Substitution energy and maximum gap near the Fermi level for a set of lithium-doped crystals

Listed: substitution energy and maximum gap near the Fermi level of 12 lithium-doped crystals, computed with PBEsol in VASP.

| crystal | crystal structure | defect | substitution energy (eV) | max. gap near the Fermi level (eV) |
|---|---|---|---|---|
| Zn2CdHgSe2S2 | Pm | Li-doped, cell of 32 atoms | -1.25 | 0.7 |
| MgS | NiAs type | Li-doped, cell of 36 atoms | 1.66 | 3.3 |
| InGaZnO4 | R3m | Li-doped, cell of 49 atoms | 3.29 | 1.4 |
| MgZn5O6 | Cm | Li-doped, cell of 36 atoms | 0.58 | 1.3 |
| NaHO | Pbcm | Li-doped, cell of 24 atoms | -0.35 | 3.4 |
| NaNO3 | R-3c | Li-doped, cell of 40 atoms | -0.06 | 3.0 |
| Na3BiO4 | P2/c | Li-doped, cell of 32 atoms | -0.30 | 2.3 |
| MgZn3O4 | P3m1 | Li-doped, cell of 32 atoms | 3.16 | 1.3 |
| GaAgTe2 | I-42d | Li-doped, cell of 32 atoms | 0.18 | 0.4 |
| CdS | wurtzite | Li-doped, cell of 36 atoms | 0.14 | 1.3 |
| NaBr | rock salt | Li-doped, cell of 32 atoms | 0.13 | 4.1 |
| Mg2GaAgS4 | Pmn2_1 | Li-doped, cell of 32 atoms | -2.03 | 2.3 |

No clear relation between the substitution energy and the maximum gap near the Fermi level is seen in this table. Of all entries, Li-doped InGaZnO4 has the highest substitution energy (3.29 eV) and Li-doped Mg2GaAgS4 the lowest (-2.03 eV). Only neutral defects are treated, and their energies refer to atoms exchanged with the pure elements.